For 10 crystals of three elements, the maximum atomic spin moment and density were calculated with r2SCAN, using VASP 6.6.1. The results are given in the table below. The mean atomic mass is taken from the formula of each crystal and was not calculated.

| crystal | structure | mean atomic mass (u) | max. spin moment of an atom (μB) | density (g/cm³) |
|---|---|---|---|---|
| MnCdTe2 | R3m | 105.6 | 4.445 | 5.21 |
| SrMnSn | P4/nmm | 87.1 | 4.145 | 5.15 |
| ZnFe6Si | R-3m | 53.6 | 2.625 | 7.63 |
| NbCrN2 | P3m1 | 43.2 | 2.232 | 6.01 |
| Nb3VO8 | Immm | 38.1 | 2.170 | 5.50 |
| Ca3Ru2O7 | I4/mmm | 36.2 | 1.437 | 4.88 |
| Ca2RhO4 | Cmce | 35.3 | 0.621 | 4.71 |
| RbMnH3 | cubic perovskite | 28.7 | 4.312 | 3.58 |
| NaCrO2 | C2/m | 26.7 | 2.828 | 4.39 |
| LiMnO2 | Pmmn | 23.5 | 3.602 | 4.28 |

Of the crystals in the table, ZnFe6Si has the highest density, at 7.63 g/cm³, and RbMnH3 has the lowest, at 3.58 g/cm³. The density and the mean atomic mass mostly move in the same direction. A crystal with a higher density usually also has a higher mean atomic mass.

Comparing ZnFe6Si with MnCdTe2 shows an exception. The density of ZnFe6Si is higher (7.63 g/cm³ against 5.21 g/cm³), while its mean atomic mass is lower (53.6 u against 105.6 u). MnCdTe2 has heavier atoms than ZnFe6Si, which on its own would raise its density. Its atoms, however, take up more room: 33.70 Å³ per atom for MnCdTe2 against 11.66 Å³ for ZnFe6Si. Because density is the ratio of mass to volume per atom, the volume difference decides the comparison. Taking the 4 crystals that contain manganese as one group, their mean density is 4.55 g/cm³. The remaining crystals have a mean of 5.52 g/cm³.